# Calculated volume per atom, density, density of states near the Fermi level and formation energy of crystals that contain barium

The table below lists the volume per atom, density, density of states near the Fermi level and formation energy of 10 crystals that contain barium, as calculated with PBE in CP2K.

| crystal | structure | volume per atom (Å³) | density (g/cm³) | DOS within 0.2 eV of the Fermi level (states/eV per atom) | formation energy (eV/atom) |
|---|---|---|---|---|---|
| BaSrZrNbO6 | F-43m | 14.5 | 5.802 | 0.219 | -3.032 |
| Ba2TaFeO6 | P4/mmm | 13.9 | 7.261 | 0.206 | -2.627 |
| Ba2TaSnO6 | P4/mmm | 15.3 | 7.287 | 0.087 | -2.541 |
| BaCaCu2Se4 | P4/mmm | 26.2 | 4.922 | 0.308 | -0.961 |
| Ba2TiTaO6 | Fm-3m | 13.6 | 7.296 | 0.251 | -3.070 |
| BaMg4 | I4/mmm | 32.7 | 2.383 | 0.739 | -0.048 |
| BaFe2AsP | I4mm | 19.2 | 6.139 | 0.616 | -0.607 |
| Ba2CdGeO5 | Pmm2 | 17.8 | 5.580 | 0.163 | -1.818 |
| Ba2HfNbO6 | P4/mmm | 14.5 | 7.346 | 0.250 | -3.112 |
| BaSrTa2O6 | Fm-3m | 13.6 | 8.336 | 0.227 | -2.931 |

The formation energy ranges from -3.112 eV/atom for Ba2HfNbO6 to -0.048 eV/atom for BaMg4. As a rule, though with some exceptions, the crystals with a higher formation energy are also those with a larger volume per atom.

BaSrTa2O6 departs from this trend. Its formation energy is higher than that of Ba2HfNbO6 (-2.931 eV/atom against -3.112 eV/atom), yet its volume per atom is smaller (13.6 Å³ against 14.5 Å³). Of the crystals in the table, 7 contain oxygen. Their mean formation energy is -2.733 eV/atom, while that of the remaining crystals is -0.539 eV/atom.

These calculations leave open whether each crystal can be prepared. Some of the structures considered are known only on paper.